**Computed formation energy and net spin moment per atom for crystals that contain vanadium**

Using GPAW 26.7.0 and PBE+D3(BJ), we obtained the formation energy and net spin moment per atom of 7 crystals that contain vanadium, listed in the table that follows. The mean atomic mass is not produced by the calculations but is fixed by the formula.

```
crystal	formation energy (eV/atom)	net moment per atom (μB)	mean atomic mass (u)
VMn2SbTe5 (P3m1)	-0.121	1.27	102
LaVSe4 (P-6m2)	-0.739	0.33	84
HfVTe2Se2 (Pm)	-0.755	0.22	107
ZrVTe2Se2 (Pm)	-0.776	0.21	93
Zr2VSnSe8 (P-3m1)	-0.896	0.09	82
Hf3V2Se10 (P-3m1)	-1.025	0.15	95
V2CO2 (I-4m2)	-1.166	0.16	29
```

The net spin moment per atom is largest for VMn2SbTe5 (1.27 μB) and smallest for Zr2VSnSe8 (0.09 μB). Crystals with a higher formation energy mostly show a larger net spin moment per atom too, although not every pair need follow this. Zr2VSnSe8 and V2CO2 run against this pattern. Zr2VSnSe8 has the higher formation energy (-0.896 eV/atom vs. -1.166 eV/atom), and still its net spin moment per atom, 0.09 μB, is smaller than the 0.16 μB found for V2CO2.